### A table of volume per atom, lattice parameter b and density for crystals of space group Pm that contain silicon

Below are 13 crystals of space group Pm that contain silicon. For each one the table gives the volume per atom, lattice parameter b and density, as calculated with PBE in VASP.

| crystal | volume per atom (Å³) | b (Å) | density (g/cm³) |
|---|---|---|---|
| Ti3NiPd4Si8 | 14.658 | 3.582 | 6.037 |
| Ni2Pt6Si3Ge | 14.630 | 3.633 | 13.666 |
| Pd4Si3Ge | 15.439 | 3.496 | 7.832 |
| Ti3VSi4 | 14.480 | 3.639 | 4.399 |
| Si10GeSn4C | 22.645 | 3.994 | 3.851 |
| Si2GeSn | 24.767 | 4.105 | 4.149 |
| HfTi2NiSi4 | 14.820 | 3.701 | 6.236 |
| Ni2Pd2Si3Ge | 14.026 | 3.426 | 7.209 |
| WSiC2 | 11.804 | 3.113 | 8.298 |
| HfV3Si3Ge | 14.664 | 3.739 | 6.910 |
| SiGe5P8 | 23.275 | 3.801 | 3.256 |
| Ti2V2Si3Sn | 15.512 | 3.710 | 5.360 |
| Pd3IrSi4 | 14.900 | 3.459 | 8.690 |

The largest volume per atom in the table belongs to Si2GeSn (24.767 Å³). The smallest volume per atom belongs to WSiC2 (11.804 Å³). On the whole, lattice parameter b and volume per atom go together here: where the lattice parameter b is larger, the volume per atom is usually larger too. Exceptions exist. Take Ti3VSi4: its lattice parameter b, 3.639 Å, is larger than that of Pd3IrSi4, 3.459 Å. Yet its volume per atom, 14.480 Å³, is smaller than that of Pd3IrSi4, 14.900 Å³. On average, the volume per atom is 20.975 Å³ for the 3 crystals that contain tin, and 15.270 Å³ for the others.

These results do not show which of the crystals can be made, and some of them have only ever existed on paper.